For 8 crystals of four elements, the minimum direct gaps were calculated with rev-vdW-DF2. The calculations were performed with CP2K, and the results are collected in the table. Prior to these calculations, all structures had been relaxed with r2SCAN. The column for the mean atomic mass contains no calculated results, since this quantity is determined by the formula.

```json
[
  {"crystal": "LaLuAl2O6", "structure": "P-3m1", "minimum direct gap (eV)": 3.731, "mean atomic mass (u)": 46.4},
  {"crystal": "MgSc4ZnO8", "structure": "F-43m", "minimum direct gap (eV)": 3.525, "mean atomic mass (u)": 28.4},
  {"crystal": "MgZnSeS", "structure": "P3m1", "minimum direct gap (eV)": 1.774, "mean atomic mass (u)": 50.2},
  {"crystal": "AlGaInP3", "structure": "Cm", "minimum direct gap (eV)": 1.555, "mean atomic mass (u)": 50.7},
  {"crystal": "SrAgSF", "structure": "P4/nmm", "minimum direct gap (eV)": 1.176, "mean atomic mass (u)": 61.6},
  {"crystal": "MgCd2HgS4", "structure": "I-42m", "minimum direct gap (eV)": 1.075, "mean atomic mass (u)": 72.2},
  {"crystal": "ZnGePbSe4", "structure": "I-4", "minimum direct gap (eV)": 1.043, "mean atomic mass (u)": 94.4},
  {"crystal": "Pb4TeSe2S", "structure": "C2/m", "minimum direct gap (eV)": 0.410, "mean atomic mass (u)": 143.3}
]
```

The minimum direct gap is largest for LaLuAl2O6 (3.731 eV) and smallest for Pb4TeSe2S (0.410 eV). Where the mean atomic mass is higher, the minimum direct gap is mostly smaller. An exception to this trend is LaLuAl2O6: its mean atomic mass is higher than that of MgSc4ZnO8 (46.4 u vs 28.4 u), yet its minimum direct gap is larger (3.731 eV vs 3.525 eV). The mean minimum direct gap amounts to 1.109 eV for the 4 crystals that contain sulfur and to 2.463 eV for all other crystals in the table.